For 8 point defects in crystals that contain tin, change in volume per atom and distance to the site's neighbours were calculated with PBEsol in VASP 6.6.1 and are given in the table.

```
crystal    crystal structure                                             defect  change in volume (%)  mean distance to neighbours (Å)
GeSn3Te4                  Cm  25% As, +1.2% biaxial strain in the (10-10) plane                −5.040                             3.08
Cu3Ag3Sn2               Pmm2                                           12.5% In                −0.199                             2.87
Pd3Sn             Cu3Au type                         Sb-doped, cell of 32 atoms                −0.017                             2.81
InAuSn2                 P4mm                                           12.5% Ag                 0.061                             3.03
SnO2                  rutile                                             25% Au                 0.705                             2.07
CeCoSn                P4/nmm                                           12.5% Bi                 0.911                             2.74
Si3Sn                    R3m                                           4.76% Bi                 2.943                             2.74
Si7SnC8                 P3m1                                           14.3% In                 5.778                             2.17
```

Of the crystals listed, GeSn3Te4 with 25% As had the largest distance to the site's neighbours, 3.08 Å, and SnO2 with 25% Au the smallest distance to the site's neighbours, 2.07 Å. A tendency showed between change in volume per atom and distance to the site's neighbours: as one rose, the other mostly fell. Si3Sn with 4.76% Bi and SnO2 with 25% Au did not fit the tendency. Si3Sn with 4.76% Bi had the larger change in volume per atom, 2.943 % against 0.705 %, and still the larger distance to the site's neighbours, 2.74 Å against 2.07 Å.